The table lists formation energy, density, maximum zone-centre phonon frequency without LO shift and minimum optical phonon frequency for 6 crystals of space group Cmmm that contain nitrogen, calculated with MACE-MPA-0 in MACE 0.3.16.

```
crystal,formation energy (eV/atom),density (g/cm³),"max. phonon at Γ, no LO shift (cm⁻¹)",min. optical phonon at Γ (cm⁻¹)
YAl3N4,-1.18,4.63,753.48,120.3
YScGa2N4,-0.80,5.81,644.74,-256.6
YGa3N4,-0.40,6.62,632.72,-163.0
YIn3N4,-0.24,7.54,510.82,92.7
Nb4CN3,-0.85,7.96,564.56,-60.1
Hf2TiN,-0.82,10.74,465.51,77.7
```

Sorting by density roughly reverses the order by maximum zone-centre phonon frequency without LO shift, with lower maximum zone-centre phonon frequencies without LO shift mostly among crystals of higher density. Not every pair fits. Although the density of Nb4CN3 is higher than that of YIn3N4 (7.96 g/cm³, 7.54 g/cm³), its maximum zone-centre phonon frequency without LO shift, 564.56 cm⁻¹, is higher than the 510.82 cm⁻¹ of YIn3N4. The maximum zone-centre phonon frequency without LO shift is highest for YAl3N4 (753.48 cm⁻¹) and lowest for Hf2TiN (465.51 cm⁻¹).

Where a frequency in the table is negative, it is imaginary, and the structure is not stable in this arrangement.